# Tabulated estimated Vickers hardness, bulk modulus, density and maximum zone-centre phonon frequency without LO shift of crystals that contain aluminium

This table collects the estimated Vickers hardness, bulk modulus, density and maximum zone-centre phonon frequency without LO shift of 14 crystals that contain aluminium. Each value was calculated in UPET with PET-OMAD-S.

| crystal | estimated Vickers hardness (GPa) | bulk modulus (GPa) | density (g/cm³) | max. phonon at Γ, no LO shift (cm⁻¹) |
|---|---|---|---|---|
| Al4Sb3P (P-43m) | 4.5 | 57 | 3.92 | 362 |
| AlGaSbAs (I2_12_12_1) | 5.0 | 56 | 4.75 | 344 |
| Al3InBAs5 (R3m) | 5.2 | 70 | 4.38 | 615 |
| GaAlAs2 (P3m1) | 5.4 | 68 | 4.48 | 348 |
| Al6SbAs3P2 (Cm) | 5.5 | 68 | 3.44 | 418 |
| Al6As5P (P3m1) | 5.6 | 70 | 3.50 | 434 |
| Al5InP6 (P31m) | 5.8 | 79 | 2.84 | 441 |
| Al2AsP (F-43m) | 5.8 | 76 | 3.07 | 410 |
| Al2Ga3InP6 (Cm) | 6.0 | 77 | 3.70 | 432 |
| Al5AsP4 (I-4m2) | 6.2 | 80 | 2.65 | 466 |
| AlGa2In3N6 (Cm) | 11.4 | 155 | 6.25 | 665 |
| Al2InN3 (P3m1) | 12.5 | 170 | 4.83 | 775 |
| Al5GaPN5 (P3m1) | 12.8 | 162 | 3.59 | 790 |
| AlGaBN3 (P3m1) | 14.8 | 221 | 4.47 | 1079 |

For most pairs of crystals, the one with the higher bulk modulus also has the higher estimated Vickers hardness. The trend does not hold for Al3InBAs5 and Al6SbAs3P2. Although the bulk modulus of Al3InBAs5 is higher, at 70 GPa compared with 68 GPa, its estimated Vickers hardness is lower: 5.2 GPa against 5.5 GPa. Calculations such as these cannot establish that every crystal here can be made, and some of the crystals exist only on paper.